Results for crystals that contain sodium: effective electron mass and band gap

For 11 crystals that contain sodium, the effective electron mass and band gap were calculated with SCAN in VASP. The results follow. All structures had been relaxed with r2SCAN before these calculations. The mean atomic mass is not a computed result. It follows from the chemical formula.

```
crystal                mean atomic mass (u)  electron mass (mₑ)  band gap (eV)
NaLi2Lu3Rh3Sb3 (Imm2)                102.98                0.22          0.344
Na2SnAs2 (Ibam)                       62.91                0.53          0.951
NaAuBr2 (R-3m)                        94.94                0.27          1.177
NaAuH2S2 (Pm)                         47.68                0.26          1.314
NaCuH2S2 (Pm)                         25.45                0.35          1.910
NaAgH2S2 (Pm)                         32.83                0.30          2.022
NaTeHO4 (P2_1/c)                      30.80                0.55          2.878
NaLiTaNbO6 (R3)                       39.98                1.31          3.740
NaHSeO4 (P2_1/c)                      23.85                0.63          4.232
K3NaSe2O8 (P-3m1)                     30.44                0.56          4.509
NaHSO4 (P2_1/c)                       17.15                0.54          6.430
```

Crystals with a larger band gap tend to have a lower mean atomic mass. The trend does not hold for NaLiTaNbO6 against NaCuH2S2. Although NaLiTaNbO6 has a larger band gap, 3.740 eV compared with 1.910 eV, its mean atomic mass of 39.98 u is higher than the 25.45 u of NaCuH2S2.